So far, 10 crystals that contain silicon have been calculated with r2SCAN in GPAW, and their volume per atom and density are listed in the table.

| crystal | structure | volume per atom (Å³) | density (g/cm³) |
|---|---|---|---|
| Si11C | C222 | 14.3 | 3.1 |
| BaSi2 | P4_332 | 25.7 | 4.2 |
| ZrCuSi2 | P4/nmm | 15.5 | 5.6 |
| AlCo4Si3Ge4 | I-42m | 13.8 | 6.4 |
| SiPbO4 | I4_1md | 10.9 | 7.6 |
| ZrCo6Si3Ge3 | P-6m2 | 12.4 | 7.7 |
| ZrHfSi2 | Pmn2_1 | 17.3 | 7.8 |
| HfSi2 | Cmcm | 16.3 | 8.0 |
| Co4SiGe3 | R3 | 11.7 | 8.6 |
| Pd5Pt3Si8 | Pm | 15.0 | 9.3 |

No clear connection between density and volume per atom appears in these results. Density is the mean atomic mass divided by the volume per atom. With the mass in u and the volume in Å³, multiplying by 1.6605 gives g/cm³.